# Elastic constant C13 and Poisson's ratio across crystals of two elements

Computed with r2SCAN (unnamed code): elastic constant C13 and Poisson's ratio for 20 crystals of two elements.

| crystal | structure | C13 (GPa) | Poisson's ratio |
|---|---|---|---|
| LaCu2 | P6/mmm | 52 | 0.392 |
| Cr3Ge2 | P-6m2 | 100 | 0.328 |
| PdSb | NiAs type | 83 | 0.363 |
| CdS | P6_3mc | 44 | 0.371 |
| Lu5Sn3 | P6_3/mcm | 30 | 0.211 |
| Si13Ge | R3 | 41 | 0.212 |
| AgRu3 | P4/mmm | 175 | 0.300 |
| ThPb2 | P4/nmm | 33 | 0.386 |
| Ca2Sb | I4/mmm | 19 | 0.191 |
| Ta2Co | I4/mcm | 150 | 0.345 |
| NbGe2 | P6_222 | 73 | 0.196 |
| Lu2O3 | P-4m2 | 58 | 0.330 |
| Ta3Al5 | P4/mmm | 96 | 0.279 |
| CaCu5 | P6/mmm | 77 | 0.311 |
| RuGe2 | I4/mcm | 104 | 0.296 |
| WSi2 | P6_222 | 149 | 0.217 |
| In2Au | CdI2 type | 55 | 0.396 |
| CdAs2 | I4_122 | 34 | 0.288 |
| Nb5Se4 | I4/m | 77 | 0.303 |
| Li2F | CdI2 type | −2 | 0.290 |

The elastic constant C13 says little about the Poisson's ratio here.